# Computed maximum zone-centre phonon frequency without LO shift, elastic constant C33, lattice parameter c and volume per atom of crystals of the NiAs type

Below you find the maximum zone-centre phonon frequency without LO shift, elastic constant C33, lattice parameter c and volume per atom for 8 crystals of the NiAs type. The numbers are calculated values. We used PBEsol in VASP 6.6.1.

| crystal | max. phonon at Γ, no LO shift (cm⁻¹) | C33 (GPa) | c (Å) | volume per atom (Å³) |
|---|---|---|---|---|
| NiS | 290 | 243.8 | 5.0747 | 12.745 |
| NiSe | 233 | 202.0 | 5.1042 | 14.738 |
| NiTe | 214 | 176.5 | 5.1851 | 17.705 |
| RhTe | 210 | 239.6 | 5.5925 | 19.472 |
| SrO | 470 | 234.5 | 6.1680 | 16.649 |
| CdS | 264 | 146.5 | 6.3740 | 20.084 |
| LaTe | 152 | 100.3 | 8.0256 | 33.280 |
| FePd | 245 | 347.9 | 8.5599 | 13.244 |

FePd has the highest elastic constant C33 in the table, at 347.9 GPa. LaTe has the lowest elastic constant C33, at 100.3 GPa. Crystals with a larger volume per atom tend to have a lower elastic constant C33. Take RhTe and NiSe. The volume per atom of RhTe is larger, 19.472 Å³ against 14.738 Å³. But its elastic constant C33 is higher, 239.6 GPa against 202.0 GPa. Among the crystals that contain tellurium, 3 in all, the mean elastic constant C33 is 172.1 GPa. Among the others it is 234.9 GPa. Here is a group series: NiS 243.8 GPa, NiSe 202.0 GPa, NiTe 176.5 GPa. Only one element is swapped, each time for the next one down. The elastic constant C33 decreases at each step.